For 8 crystals of space group I4/mmm I calculated the Fermi velocities with WC, running the calculations in SIESTA. The results are in the table that follows. The mean atomic mass is given by the formula and does not depend on the calculations.

| crystal | mean Fermi velocity (×10⁵ m/s) | mean atomic mass (u) |
|---|---|---|
| AgAu3 | 12.60 | 174.7 |
| Cu3Ag | 11.30 | 74.6 |
| LaC2 | 7.56 | 54.3 |
| NiCu3 | 5.47 | 62.3 |
| HfPt2 | 4.12 | 189.6 |
| La | 4.00 | 138.9 |
| AgPt3 | 2.77 | 173.3 |
| HfCu2 | 2.75 | 101.9 |

The Fermi velocity ranges from 2.75 ×10⁵ m/s for HfCu2 to 12.60 ×10⁵ m/s for AgAu3. There is no clear tendency linking the mean atomic masses and the Fermi velocities of these crystals. If I take the 3 crystals that contain silver, their Fermi velocities average 8.89 ×10⁵ m/s. For the rest of the table the average is 4.78 ×10⁵ m/s. I find almost the same mean atomic mass for AgAu3 and AgPt3, 174.7 u against 173.3 u, while the Fermi velocity differs clearly: 12.60 ×10⁵ m/s against 2.77 ×10⁵ m/s.